For 11 crystals of space group I-4, volume per atom and minimum direct gap were calculated with LDA using VASP and are tabulated below.

```
crystal    volume per atom (Å³)  minimum direct gap (eV)
MgSO4                    16.479                    5.627
ZnCu2GeS4                17.714                    0.697
Cu2ZnSnS4                18.907                    0.172
ZnAg2GeS4                20.232                    0.835
Al2CdS4                  21.401                    2.891
Al5As4P                  21.993                    1.768
InPS4                    22.633                    2.342
Ga2CdTe4                 30.388                    1.106
Al2CdTe4                 30.840                    1.700
In2HgTe4                 33.342                    0.437
In2CdTe4                 33.357                    0.737
```

The largest minimum direct gap belongs to MgSO4, at 5.627 eV. The smallest minimum direct gap belongs to Cu2ZnSnS4, at 0.172 eV. Here the minimum direct gap says little about the volume per atom. Along Al2CdTe4 1.700 eV, Ga2CdTe4 1.106 eV, In2CdTe4 0.737 eV, where one element descends its group, the minimum direct gap falls steadily. The mean minimum direct gap is 0.568 eV among the 3 crystals that contain zinc and 2.076 eV among the others.

Some of these crystals exist only on paper, and calculations of this kind do not show which can be made.